## Crystals that contain arsenic: volume per atom and density

This table gives calculated volume per atom and density for 14 crystals that contain arsenic. The calculations used PET-OMat-S and were run in UPET. Unlike the other columns, the mean atomic mass needs no calculation. The formula gives it.

| crystal | volume per atom (Å³) | density (g/cm³) | mean atomic mass (u) |
|---|---|---|---|
| Al5SbAs4 (R3m) | 24.804 | 3.72 | 56 |
| TaAs2 (P6_222) | 17.029 | 10.75 | 110 |
| Ga3AlAs4 (P-43m) | 23.752 | 4.68 | 67 |
| Nb4SbAsP2 (Pc) | 17.947 | 7.29 | 79 |
| MnCoSb2As2 (Pm) | 18.120 | 7.75 | 85 |
| Au3AsSe4 (I-42m) | 26.487 | 7.69 | 123 |
| Al4Ga2As5P (P3m1) | 23.145 | 3.90 | 54 |
| Al3Sb2As (P3m1) | 27.939 | 3.96 | 67 |
| Al8Sb6AsP (Amm2) | 27.982 | 3.90 | 66 |
| Al3B2As5 (R3m) | 19.654 | 4.03 | 48 |
| La2AlCo2As (P4mm) | 21.279 | 6.47 | 83 |
| RuAs2 (Pnnm) | 17.187 | 8.08 | 84 |
| TiNbAsC (R3m) | 14.143 | 6.68 | 57 |
| Al2Ga5InAs8 (Pm) | 24.438 | 4.74 | 70 |

The highest density belongs to TaAs2 (10.75 g/cm³), the lowest density to Al5SbAs4 (3.72 g/cm³). Ordering the crystals by rising mean atomic mass puts them roughly in order of rising density too. Ga3AlAs4 and TiNbAsC run the other way. The mean atomic mass of Ga3AlAs4, at 67 u, is higher than the 57 u of TiNbAsC, yet the density of Ga3AlAs4 is lower, at 4.68 g/cm³ against 6.68 g/cm³. Why is Ga3AlAs4 less dense than TiNbAsC when its atoms are heavier? Each atom in Ga3AlAs4 occupies 23.752 Å³, against 14.143 Å³ in TiNbAsC, and that outweighs the extra mass. Al8Sb6AsP and Al3B2As5 are another exception. Al8Sb6AsP has the higher mean atomic mass (66 u against 48 u), yet its density is lower than that of Al3B2As5: 3.90 g/cm³ against 4.03 g/cm³. Al8Sb6AsP has heavier atoms than Al3B2As5, yet it is less dense. Its atoms just take up more space: 27.982 Å³ each for Al8Sb6AsP, 19.654 Å³ for Al3B2As5. Al5SbAs4 and TiNbAsC have nearly the same mean atomic mass (56 u and 57 u) but clearly different density (3.72 g/cm³ and 6.68 g/cm³). In the table, 8 crystals contain aluminium. Their mean density is 4.42 g/cm³, compared with 8.04 g/cm³ for the rest.